Calculated formation energy, density, lattice parameter c and mean nearest-neighbour distance for crystals of space group P2 that contain bromine

The table below lists the formation energy, density, lattice parameter c and mean nearest-neighbour distance of 7 crystals of space group P2 that contain bromine, calculated with PET-MAD-S 1.6+D3(BJ) in UPET 0.3.1.

```
crystal	formation energy (eV/atom)	density (g/cm³)	c (Å)	mean nearest-neighbour distance (Å)
TiBr2Cl2	-1.7182	3.38	6.258	2.33
TiBr3Cl	-1.6398	3.76	6.330	2.38
Zn2AsBr	-0.4987	5.22	9.491	2.40
HfTiBr6Cl2	-1.7672	4.31	6.430	2.44
ZrHfBr4Cl4	-1.9888	4.05	6.453	2.46
HfTiBr8	-1.6827	4.66	6.585	2.47
ZrHfBr8	-1.8146	4.70	6.684	2.54
```

Of all entries, Zn2AsBr has the largest lattice parameter c, at 9.491 Å, while TiBr2Cl2 has the smallest lattice parameter c, at 6.258 Å. A larger lattice parameter c mostly goes together with a higher density in this table. An exception is found for ZrHfBr4Cl4 and HfTiBr6Cl2: ZrHfBr4Cl4 has the larger lattice parameter c of the two (6.453 Å against 6.430 Å), yet its density is lower (4.05 g/cm³ against 4.31 g/cm³). Averaged over the 4 crystals that contain chlorine, the lattice parameter c comes to 6.368 Å, while the other crystals give a mean of 7.587 Å.